Calculated surface energy, density of states near the Fermi level and mean nearest-neighbour distance for films that contain lithium

Calculated with PBEsol in GPAW: surface energy, density of states near the Fermi level and mean nearest-neighbour distance of 12 films that contain lithium.

```
crystal          crystal structure    film  surface energy (J/m²)  DOS within 0.2 eV of the Fermi level (states/eV per atom)  mean nearest-neighbour distance (Å)
Li5Mg(10-10)                 P-62m   4.6 Å                   0.52                                                      0.581                                 2.98
LiCdSn(11-20)             P6_3/mmc   4.8 Å                   0.56                                                      0.481                                 2.92
Li3Cd(110)                   Fm-3m   7.0 Å                   0.68                                                      0.585                                 2.76
Li2Au5(100)                   C2/m   9.4 Å                   0.79                                                      0.263                                 2.72
LiSn2As2(11-20)               R-3m   8.0 Å                   0.63                                                      0.312                                 2.66
Li3Au(110)                   Fm-3m  11.0 Å                   0.73                                                      0.397                                 2.64
Li2AlAg(110)                 F-43m   6.6 Å                   0.98                                                      0.422                                 2.62
LiGa2Ir(110)               Heusler   8.5 Å                   1.15                                                      0.399                                 2.56
LiZn(110)                CsCl type   6.4 Å                   0.82                                                      0.339                                 2.56
LiPd2Ge(110)               Heusler   8.5 Å                   1.00                                                      0.390                                 2.53
LiMnAs(100)                 P4/nmm   9.6 Å                   0.87                                                      0.494                                 2.40
LiBeCuIr(110)                F-43m   9.8 Å                   1.55                                                      0.333                                 2.33
```

Mean nearest-neighbour distance and surface energy tend to move in opposite directions. A larger mean nearest-neighbour distance usually comes with a lower surface energy. The tendency does not always hold. For LiGa2Ir(110), the mean nearest-neighbour distance is larger than for LiMnAs(100) (2.56 Å against 2.40 Å), and still its surface energy is higher (1.15 J/m² against 0.87 J/m²). Of all entries, LiBeCuIr(110) shows the highest surface energy (1.55 J/m²) and Li5Mg(10-10) the lowest (0.52 J/m²).